**Computed density of states near the Fermi level and work function for a set of films that contain manganese**

This table summarises the density of states near the Fermi level and work function of 12 films that contain manganese. Each value comes from a PBEsol calculation run in VASP 6.6.1.

| crystal | crystal structure | film | DOS within 0.2 eV of the Fermi level (states/eV per atom) | work function (eV) |
|---|---|---|---|---|
| MnCoSn(11-20) | P6_3/mmc | 6.4 Å | 0.959 | 4.58 |
| MnFe3NiPt(110) | P4mm | 3.6 Å | 1.155 | 4.70 |
| MnCr6(111) | – | 11 Å, Mn at the surface | 0.839 | 4.44 |
| MnAs(100) | Pnma | 8.1 Å | 0.630 | 4.88 |
| MnTe2(001) | Pa-3 | 6.3 Å | 0.571 | 4.41 |
| Mg3Mn3Ir2(0001) | – | 8 Å, Mg at the surface | 0.989 | 4.22 |
| MnZn(110) | CsCl type | 10.4 Å | 0.782 | 4.75 |
| MnInCu4(10-10) | P6_3mc | 12.7 Å | 0.410 | 4.50 |
| SrMn2P2(11-20) | P-3m1 | 3.8 Å | 0.662 | 3.40 |
| Mn2Ni3Pt3(111) | – | 8 Å, Pt at the surface | 2.178 | 5.46 |
| MnAlGe(001) | – | 12 Å, Al at the surface | 0.519 | 4.62 |
| Mn3Sb2P(10-10) | – | 10 Å, P at the surface | 0.648 | 4.73 |

Of the crystals listed, Mn2Ni3Pt3(111) has the highest density of states near the Fermi level (2.178 states/eV per atom) and MnInCu4(10-10) the lowest (0.410 states/eV per atom). No clear trend links the density of states near the Fermi level to the work function across this set.